Data brief on films that contain indium: surface energy and mean nearest-neighbour distance

Below are the surface energy and mean nearest-neighbour distance of 8 films that contain indium, each calculated with PET-MAD-S 1.6 using UPET 0.3.1.

```
crystal          crystal structure    film  surface energy (J/m²)  mean nearest-neighbour distance (Å)
In2Ag(101)                  I4/mcm  10.8 Å                    0.6                                 2.88
Sc3In2N5(100)                 C2/m  13.8 Å                    2.6                                 2.18
In2S3(0001)                   R-3c   8.9 Å                    0.1                                 2.58
InSb(100)                    I-4m2  14.5 Å                    0.4                                 3.00
InAuPdSn(11-20)               P3m1   6.3 Å                    0.9                                 2.69
InCd(010)                     Cmmm  11.8 Å                    0.5                                 3.23
AlInSbN(11-20)                 R3m   7.9 Å                    0.3                                 2.10
In2CS(11-20)                  P3m1   3.8 Å                    0.7                                 2.19
```

For mean nearest-neighbour distance, the range runs from 2.10 Å for AlInSbN(11-20) up to 3.23 Å for InCd(010). In this table, the mean nearest-neighbour distance and the surface energy show no clear relation. With mean nearest-neighbour distances of 2.18 Å and 2.19 Å, Sc3In2N5(100) and In2CS(11-20) are almost alike. Their surface energies, 2.6 J/m² and 0.7 J/m², are not.